Here we look at 10 point defects in crystals that contain indium. For each one, the table gives the distance to the site's neighbours, change in volume per atom and substitution energy, calculated with PBE using VASP.

| crystal | crystal structure | defect | mean distance to neighbours (Å) | change in volume (%) | substitution energy (eV) |
|---|---|---|---|---|---|
| AlInAsP | P3m1 | C-doped, cell of 36 atoms | 2.1567 | -3.3 | 2.16 |
| GaInAsP | R3m | O-doped, cell of 32 atoms | 2.2913 | -2.3 | -1.12 |
| Sc4InN5 | I4/m | Ti-doped, cell of 30 atoms | 2.1811 | -1.3 | 0.86 |
| GaIn2As2P | Imm2 | Ti-doped, cell of 30 atoms | 2.5146 | -1.1 | 0.04 |
| Al3InC3 | P-6m2 | Tl-doped, cell of 28 atoms | 2.1686 | 0.4 | 0.52 |
| Sc2AlInN4 | C2/m | Ga-doped, cell of 32 atoms | 2.2161 | 0.7 | 2.07 |
| Sc2InN3 | I4/mmm | C-doped, cell of 30 atoms | 2.3038 | 0.8 | 3.17 |
| In3Sb2P | P3m1 | Sn-doped, cell of 24 atoms | 2.7961 | 1.1 | 0.46 |
| In2AsP | P-4m2 | Sb-doped, cell of 32 atoms | 2.7992 | 1.4 | 0.46 |
| InTlCu2Se4 | I-4 | Zn-doped, cell of 32 atoms | 2.5057 | 1.5 | -0.60 |

Of all the crystals in the table, Zn-doped InTlCu2Se4 has the largest change in volume per atom, 1.5 %, and C-doped AlInAsP has the smallest, -3.3 %. As a general tendency, the distance to the site's neighbours is larger where the change in volume per atom is larger. The trend is not followed by Tl-doped Al3InC3 and O-doped GaInAsP. The change in volume per atom of Tl-doped Al3InC3 is larger (0.4 %, against -2.3 % for O-doped GaInAsP), while the distance to the site's neighbours of Tl-doped Al3InC3, at 2.1686 Å, is smaller than the 2.2913 Å of O-doped GaInAsP. Averaged over the 4 crystals that contain arsenic, the change in volume per atom is -1.3 %. Over all the others, it is 0.5 %. For these defect energies, the defects are neutral and the atoms are exchanged with the pure elements.